Using VASP at the PBE level, we calculated the distance to the site's neighbours and change in volume per atom of 9 point defects in crystals that contain gallium. The results are tabulated below.

| crystal | crystal structure | defect | mean distance to neighbours (Å) | change in volume (%) |
|---|---|---|---|---|
| GaN | zinc blende | Se-doped, cell of 32 atoms | 2.39 | 5.798 |
| GaInP2 | R3m | Cd-doped, −1% biaxial strain in the (0001) plane, cell of 32 atoms | 2.53 | 0.341 |
| GaFeO3 | R32 | Cd-doped, cell of 40 atoms | 2.27 | 0.474 |
| AlGa3In4N8 | Pm | Sn-doped, cell of 32 atoms | 2.12 | 2.584 |
| BaGaGeH | Cm | 25% La, +4.5% biaxial strain in the (11-20) plane | 2.39 | −1.264 |
| GaIn5SbP5 | P3m1 | 20% Se | 2.77 | 5.192 |
| ScAl2GaN4 | Pm | 12.5% O, +1.6% biaxial strain in the (001) plane | 2.03 | 0.330 |
| Ga2In4As4PN | C222 | 25% S | 2.58 | 0.298 |
| Al2Ga2InSb5 | R3m | Se-doped, cell of 30 atoms | 2.73 | −0.491 |

In terms of distance to the site's neighbours, the extremes are GaIn5SbP5 with 20% Se (2.77 Å) and ScAl2GaN4 with 12.5% O (2.03 Å). Sorting by distance to the site's neighbours does not bring the change in volume per atom into any recognisable order.